For 7 crystals of 5 elements, I calculated maximum zone-centre phonon frequency without LO shift, formation energy and density with HSE06+D3(BJ) in the unnamed plane-wave code, and the table collects them. Unlike the other columns, the mean atomic mass follows from the formula alone.

```
crystal        structure  max. phonon at Γ, no LO shift (cm⁻¹)  mean atomic mass (u)  formation energy (eV/atom)  density (g/cm³)
CuH12C4N20F2        P4nc                                  3601                 11.33                       -0.13              2.1
PH2C8OF3             P-1                                  3254                 13.47                       -0.37              1.8
CuH12C4Br2N20       P4nc                                  3638                 14.45                       -0.04              2.2
CuH12C4I2N20        P4nc                                  3624                 16.86                       -0.01              2.3
PH2SeC8F3            P-1                                  3252                 17.67                       -0.25              2.3
HgH4C3NF2            P-1                                  3246                 26.61                       -0.47              4.4
HgH4C3I2N            P-1                                  3186                 46.22                       -0.24              4.5
```

For HgH4C3I2N the maximum zone-centre phonon frequency without LO shift is 3186 cm⁻¹, the lowest in the set, whereas CuH12C4Br2N20 reaches 3638 cm⁻¹, the highest. There is a tendency for maximum zone-centre phonon frequency without LO shift and mean atomic mass to move in opposite directions: where the maximum zone-centre phonon frequency without LO shift is higher, the mean atomic mass is usually lower. Against the tendency, CuH12C4Br2N20 and CuH12C4N20F2 stand the other way round in mean atomic mass: CuH12C4Br2N20 has the higher maximum zone-centre phonon frequency without LO shift (3638 cm⁻¹ vs. 3601 cm⁻¹), but a mean atomic mass of 14.45 u, which is higher than 11.33 u. If you take the 3 crystals that contain copper, their maximum zone-centre phonon frequency without LO shift averages 3621 cm⁻¹, while the rest come to 3234 cm⁻¹.

As with any calculation of this kind, it is not clear from these results whether all of these crystals can be made. Some have never been made.